### Computed longitudinal speed of sound and shear modulus for crystals that contain tungsten

For 20 crystals that contain tungsten, the following table gives the longitudinal speed of sound and shear modulus as calculated with SevenNet-l3i5 in SevenNet.

```json
[
  {"crystal": "Ti6TaWC8", "structure": "P2/m", "longitudinal speed of sound (km/s)": 7.96, "shear modulus (GPa)": 160.99},
  {"crystal": "WMo2C3", "structure": "P-6m2", "longitudinal speed of sound (km/s)": 7.45, "shear modulus (GPa)": 164.39},
  {"crystal": "VWCN", "structure": "Pmm2", "longitudinal speed of sound (km/s)": 7.35, "shear modulus (GPa)": 177.00},
  {"crystal": "W2SiGeO8", "structure": "Cmm2", "longitudinal speed of sound (km/s)": 6.81, "shear modulus (GPa)": 101.25},
  {"crystal": "WMoN2", "structure": "Pmma", "longitudinal speed of sound (km/s)": 6.47, "shear modulus (GPa)": 131.59},
  {"crystal": "TiTaWC3", "structure": "Imm2", "longitudinal speed of sound (km/s)": 6.46, "shear modulus (GPa)": 132.40},
  {"crystal": "WMoN2", "structure": "P-3m1", "longitudinal speed of sound (km/s)": 6.25, "shear modulus (GPa)": 123.06},
  {"crystal": "NbCrWN3", "structure": "R32", "longitudinal speed of sound (km/s)": 6.08, "shear modulus (GPa)": 86.89},
  {"crystal": "WMoN2", "structure": "Pmm2", "longitudinal speed of sound (km/s)": 6.07, "shear modulus (GPa)": 84.52},
  {"crystal": "W2Si3Ge", "structure": "Pm", "longitudinal speed of sound (km/s)": 5.82, "shear modulus (GPa)": 95.97},
  {"crystal": "W3Si4Ge2", "structure": "Fmm2", "longitudinal speed of sound (km/s)": 5.77, "shear modulus (GPa)": 95.86},
  {"crystal": "Zn6WMoN8", "structure": "Pm", "longitudinal speed of sound (km/s)": 5.25, "shear modulus (GPa)": 39.42},
  {"crystal": "ZrW3Si5", "structure": "Cm", "longitudinal speed of sound (km/s)": 5.22, "shear modulus (GPa)": 57.98},
  {"crystal": "CoNiIrW", "structure": "Pmmm", "longitudinal speed of sound (km/s)": 5.06, "shear modulus (GPa)": 97.48},
  {"crystal": "TaWMo2", "structure": "F-43m", "longitudinal speed of sound (km/s)": 4.99, "shear modulus (GPa)": 47.27},
  {"crystal": "TiTaW2Si4", "structure": "Pmm2", "longitudinal speed of sound (km/s)": 4.85, "shear modulus (GPa)": 53.13},
  {"crystal": "NbGa2W5", "structure": "P-4m2", "longitudinal speed of sound (km/s)": 4.73, "shear modulus (GPa)": 69.88},
  {"crystal": "Cu2Ir2W3Mo", "structure": "Pm", "longitudinal speed of sound (km/s)": 4.66, "shear modulus (GPa)": 64.82},
  {"crystal": "PtW", "structure": "Pmma", "longitudinal speed of sound (km/s)": 4.41, "shear modulus (GPa)": 73.47},
  {"crystal": "CsLiWO4", "structure": "F-43m", "longitudinal speed of sound (km/s)": 3.38, "shear modulus (GPa)": 11.15}
]
```

- Of all the crystals in the table, VWCN has the highest shear modulus at 177.00 GPa, while CsLiWO4 has the lowest shear modulus at 11.15 GPa.
- A higher longitudinal speed of sound mostly goes with a higher shear modulus here, although the trend is not strict.
- Not all crystals follow this pattern. The longitudinal speed of sound is higher for Zn6WMoN8 (5.25 km/s) than for PtW (4.41 km/s), whereas the shear modulus of Zn6WMoN8 (39.42 GPa) is lower than that of PtW (73.47 GPa).
- Comparing WMoN2 (Pmm2) with CoNiIrW gives a further exception. Although WMoN2 (Pmm2) has the higher longitudinal speed of sound of the two (6.07 km/s versus 5.06 km/s), its shear modulus is lower: 84.52 GPa for WMoN2 (Pmm2) and 97.48 GPa for CoNiIrW.
- The 4 crystals that contain carbon have a mean shear modulus of 158.69 GPa. The others average 77.11 GPa.